### Crystals that contain oxygen, calculated effective electron mass and band gap

Values of effective electron mass and band gap for 8 crystals that contain oxygen are given below. They were calculated with Quantum ESPRESSO 7.5 at the BLYP level. Structures were taken from an earlier relaxation with PBE. Mean atomic masses are given from the formula and are not calculation results.

| crystal | electron mass (mₑ) | mean atomic mass (u) | band gap (eV) |
|---|---|---|---|
| LuYSi2O7 (C2/m) | 0.514 | 39.3 | 4.962 |
| YAlSi2O7 (C2/m) | 0.540 | 25.8 | 4.702 |
| SiGeO4 (F-43m) | 0.486 | 27.5 | 4.112 |
| Lu2SiGeO7 (Pm) | 0.490 | 51.1 | 4.072 |
| ZrO2 (P4_2/nmc) | 0.840 | 41.1 | 4.063 |
| YAlO3 (cubic perovskite) | 0.486 | 32.8 | 2.969 |
| Ga2O3 (C2/m) | 0.228 | 37.5 | 2.074 |
| GeSnO4 (F-43m) | 0.275 | 42.6 | 1.791 |

Where the effective electron mass is larger, the band gap is mostly larger too. The tendency does not hold for ZrO2 and LuYSi2O7. Here ZrO2 has the larger effective electron mass, 0.840 mₑ against 0.514 mₑ, but a smaller band gap, 4.063 eV against 4.962 eV. Measured band gaps are usually larger than those from BLYP.